## Density, longitudinal speed of sound, lattice parameter c and shear modulus for a set of crystals of space group P422

The table below lists the density, longitudinal speed of sound, lattice parameter c and shear modulus of 11 crystals of space group P422, all calculated with PET-OMat-S in UPET 0.3.1.

```
crystal,density (g/cm³),longitudinal speed of sound (km/s),c (Å),shear modulus (GPa)
TaNbTe8,7.159,2.5,6.6554,11.65
NiPtRh2Pb8,12.647,2.8,5.8209,20.32
In8Co2AgAu,8.909,3.1,5.5930,15.45
In8CoCuPd2,8.508,3.3,5.6370,17.15
Mn2In8CuAu,8.594,3.3,5.4577,18.33
Hf8Al3Ge,10.893,4.2,5.3064,60.81
Ta8CoNi3,14.930,4.5,4.8797,71.72
Ta8Ni3Pt,15.555,4.5,4.9407,80.72
Ta8NiPt3,16.784,4.5,5.1211,91.91
TaNbS8,4.725,5.3,6.1331,51.69
ZrHfGe2O8,7.154,6.7,4.7320,76.42
```

- Crystals whose shear modulus is higher mostly turn out to have a higher longitudinal speed of sound as well.
- One exception concerns NiPtRh2Pb8 and In8CoCuPd2. The shear modulus is higher for NiPtRh2Pb8 (20.32 GPa) than for In8CoCuPd2 (17.15 GPa), while the longitudinal speed of sound of NiPtRh2Pb8, at 2.8 km/s, is lower than that of In8CoCuPd2, at 3.3 km/s.
- A further exception is found with Ta8CoNi3 and TaNbS8. Here Ta8CoNi3 has the higher shear modulus (71.72 GPa against 51.69 GPa), yet its longitudinal speed of sound is lower than that of TaNbS8 (4.5 km/s against 5.3 km/s).
- The longitudinal speed of sound is highest for ZrHfGe2O8, at 6.7 km/s, and lowest for TaNbTe8, at 2.5 km/s.
- For the 3 crystals that contain indium, the average longitudinal speed of sound comes to 3.2 km/s, against 4.4 km/s for the remaining crystals.